# Band gaps across a set of crystals of space group P3m1 that contain sulfur

Using FLEUR MaX-R8.1 with LDA (VWN), the band gaps were calculated for 16 crystals of space group P3m1 that contain sulfur. The table below shows what came out. The atomic positions and cell shapes come from an earlier relaxation with PBEsol. Unlike the other columns, the mean atomic mass needs no calculation of this kind. We can work it out from the formula alone.

```
crystal    band gap (eV)  mean atomic mass (u)
Zn6SeS5            1.461                 52.63
Zn5CdS6            1.455                 52.64
Zn3Se2S            1.219                 64.36
Mg2HgS3            0.954                 57.56
MgBeHgS3           0.920                 55.01
HgPtS2             0.678                114.95
Cd6SeS5            0.543                 76.14
Cd3Se2S            0.388                 87.87
ZnHgS2             0.261                 82.52
Cd3HgSeS3          0.219                 89.12
MgHg2SeS2          0.000                 94.76
Hg2TeS             0.000                140.21
CdHg3TeS3          0.000                117.25
CdHgTeS            0.000                118.16
Cd4TeSe2S          0.000                 95.91
Hg6SeS5            0.000                120.23
```

A simple series shows a clear trend. In Zn6SeS5 1.461 eV, Cd6SeS5 0.543 eV, Hg6SeS5 0.000 eV, one element is replaced by the next one down its group, and each replacement lowers the band gap. Comparing any two crystals in the table, the one with the larger band gap will usually have the lower mean atomic mass. This is a general pattern rather than a rule without exceptions. HgPtS2 does not follow this pattern. Its band gap of 0.678 eV is larger than the 0.261 eV of ZnHgS2, yet its mean atomic mass, 114.95 u, is higher than that of ZnHgS2 (82.52 u).